We calculated substitution energy, change in volume per atom and distance to the site's neighbours for 13 point defects in crystals that contain titanium with HSE06. The unnamed code was used for all runs. The results are listed below.

```
crystal   crystal structure                      defect  substitution energy (eV)  change in volume (%)  mean distance to neighbours (Å)
TiCr2           cubic Laves   V-doped, cell of 24 atoms                       0.3                  -0.9                             2.82
Ti                      hcp  Pt-doped, cell of 36 atoms                      -1.6                  -0.7                             2.88
TiAl                 P4/mmm  Ge-doped, cell of 32 atoms                      -0.4                  -0.5                             2.82
Ti2Sn              P6_3/mmc  Hf-doped, cell of 36 atoms                       0.1                   0.8                             3.05
Ti3Au                 Pm-3n  Hf-doped, cell of 32 atoms                       0.3                   1.1                             2.99
Ti3AlC                Pm-3m  Zr-doped, cell of 40 atoms                       0.5                   1.2                             2.18
Ti2Pd                I4/mmm  Hf-doped, cell of 27 atoms                       0.1                   1.4                             2.97
TiSi                   Pnma  Pt-doped, cell of 32 atoms                       0.4                   1.6                             2.60
Ti2InN             P6_3/mmc   B-doped, cell of 32 atoms                       1.9                   2.0                             2.14
MgTi2O5                Cmcm   S-doped, cell of 48 atoms                       4.8                   2.5                             2.36
Sr3Ti2O7             I4/mmm   S-doped, cell of 48 atoms                       4.1                   2.8                             2.33
TiN               rock salt  Ba-doped, cell of 54 atoms                       9.1                   4.2                             2.40
BaTiO3                 P4mm  Ge-doped, cell of 30 atoms                       9.0                  12.4                             2.42
```

For Hf-doped Ti2Sn the distance to the site's neighbours is 3.05 Å, the largest value here. For B-doped Ti2InN it is 2.14 Å, the smallest value. In most cases, the crystal with the higher substitution energy has the smaller distance to the site's neighbours. An exception: Ba-doped TiN has a higher substitution energy than B-doped Ti2InN (9.1 eV against 1.9 eV), yet its distance to the site's neighbours of 2.40 Å is larger than the 2.14 Å of B-doped Ti2InN. Of the crystals listed, 3 contain oxygen. Their mean distance to the site's neighbours is 2.37 Å, against 2.69 Å for the others.